Surface energy and mean nearest-neighbour distance across a set of films with (0001) faces that contain silicon

In this section we turn to 13 films with (0001) faces that contain silicon, whose surface energy and mean nearest-neighbour distance were calculated with PET-MAD-S 1.6 using UPET and are set out in the table below.

| crystal | crystal structure | film | surface energy (J/m²) | mean nearest-neighbour distance (Å) |
|---|---|---|---|---|
| TaSiGe(0001) | P3_212 | 13.4 Å | 1.97 | 2.600 |
| AlMoSi(0001) | P3_212 | 6.6 Å | 2.32 | 2.563 |
| NbSi2(0001) | P6_222 | 10.9 Å | 2.25 | 2.561 |
| TaSi2(0001) | P6_422 | 6.6 Å | 2.28 | 2.553 |
| MoSi2(0001) | P6_222 | 6.6 Å | 2.02 | 2.532 |
| WSi2(0001) | P6_222 | 8.8 Å | 1.86 | 2.520 |
| VSi2(0001) | P6_222 | 12.7 Å | 2.34 | 2.459 |
| ZnIr2Si2(0001) | P-3m1 | 11.0 Å | 1.55 | 2.437 |
| Pt2Si3(0001) | P6_3/mmc | 6.1 Å | 1.24 | 2.407 |
| Co3Si(0001) | P6_3/mmc | 3.9 Å | 2.42 | 2.360 |
| Si3As3N(0001) | P6_3/m | 9.6 Å | 0.12 | 2.042 |
| Si3N4(0001) | P6_3/m | 7.3 Å | 3.00 | 1.672 |
| SiO2(0001) | P3_121 | 7.3 Å | 2.54 | 1.578 |

Among these crystals the mean nearest-neighbour distance is largest for TaSiGe(0001), at 2.600 Å, and smallest for SiO2(0001), at 1.578 Å. If one sets the mean nearest-neighbour distance against the surface energy, no consistent pattern emerges for these crystals.